Crystals that contain bismuth: minimum direct gap, longitudinal speed of sound, Poisson's ratio and transverse speed of sound

The table lists the minimum direct gap, longitudinal speed of sound, Poisson's ratio and transverse speed of sound of 11 crystals that contain bismuth, calculated with PBEsol in GPAW 26.7.0.

\begin{tabular}{lrrrr}
\hline
crystal & minimum direct gap (eV) & longitudinal speed of sound (km/s) & Poisson's ratio & transverse speed of sound (km/s) \\
\hline
Cs2AgBiBr6 (Fm-3m) & 2.2 & 2.80 & 0.34 & 1.376 \\
AgBi2S3Br (P2\_1/m) & 1.2 & 3.40 & 0.35 & 1.641 \\
CuBiPCl (Pmn2\_1) & 0.8 & 3.36 & 0.32 & 1.735 \\
LiBiPCl (Pmn2\_1) & 0.6 & 3.30 & 0.25 & 1.912 \\
BaLiBi (P6\_3/mmc) & 0.6 & 3.17 & 0.19 & 1.955 \\
HfCoBi (half-Heusler) & 1.5 & 4.28 & 0.28 & 2.385 \\
TiCoBi (half-Heusler) & 1.7 & 4.73 & 0.31 & 2.494 \\
Li9BiSb2 (Immm) & 0.7 & 4.08 & 0.19 & 2.528 \\
Li6BiAs (P4/mmm) & 0.7 & 4.17 & 0.18 & 2.596 \\
Sr3BiN (Pm-3m) & 0.2 & 4.17 & 0.17 & 2.619 \\
B3BiSbAs (P3m1) & 0.5 & 5.56 & 0.18 & 3.473 \\
\hline
\end{tabular}

The minimum direct gap tends to increase with the Poisson's ratio: crystals whose Poisson's ratio is higher mostly have a larger minimum direct gap. AgBi2S3Br and TiCoBi do not follow this trend. AgBi2S3Br has the higher Poisson's ratio (0.35 against 0.31), but its minimum direct gap is smaller (1.2 eV against 1.7 eV). Among the listed crystals, the minimum direct gap is largest for Cs2AgBiBr6 (2.2 eV) and smallest for Sr3BiN (0.2 eV).